### Work function, surface energy and mean nearest-neighbour distance of films with (110) faces that contain platinum from calculation

The table lists the work function, surface energy and mean nearest-neighbour distance of 10 films with (110) faces that contain platinum, calculated with PBE in the unnamed code.

```
crystal          crystal structure    film  work function (eV)  surface energy (J/m²)  mean nearest-neighbour distance (Å)
Y2ZnPt(110)                 P4/mmm  12.6 Å                3.41                  1.036                               2.9580
YPtSb(110)            half-Heusler   9.2 Å                3.57                  1.109                               2.7708
BaSrPt2Sb6(110)               Amm2   8.0 Å                3.68                  0.298                               2.8126
HfPtBi(110)                   I4mm   7.2 Å                3.90                  0.967                               2.8163
Li2PtSb(110)                 F-43m  18.0 Å                4.01                  0.609                               2.6693
ZrPtSn(110)           half-Heusler   9.1 Å                4.02                  1.700                               2.6954
ZnAgPt2(110)                P4/mmm   8.1 Å                4.84                  1.367                               2.6638
CoPt(110)                   P4/mmm   3.8 Å                5.13                  2.099                               2.5071
Ni2PdPt(110)                  Pmmm   8.7 Å                5.16                  1.596                               2.6036
NiPt(110)                   P4/mmm   9.6 Å                5.26                  2.048                               2.6000
```

Crystals with a larger mean nearest-neighbour distance mostly have a lower surface energy. Y2ZnPt(110) does not follow this tendency: its mean nearest-neighbour distance is larger than that of BaSrPt2Sb6(110) (2.9580 Å compared with 2.8126 Å), yet its surface energy is higher (1.036 J/m² compared with 0.298 J/m²). Another case is YPtSb(110), whose mean nearest-neighbour distance (2.7708 Å) is larger than that of Li2PtSb(110) (2.6693 Å), while its surface energy (1.109 J/m²) is higher than that of Li2PtSb(110) (0.609 J/m²). Although the mean nearest-neighbour distance of Li2PtSb(110) (2.6693 Å) is close to that of ZnAgPt2(110) (2.6638 Å), their surface energy differs clearly: 0.609 J/m² against 1.367 J/m².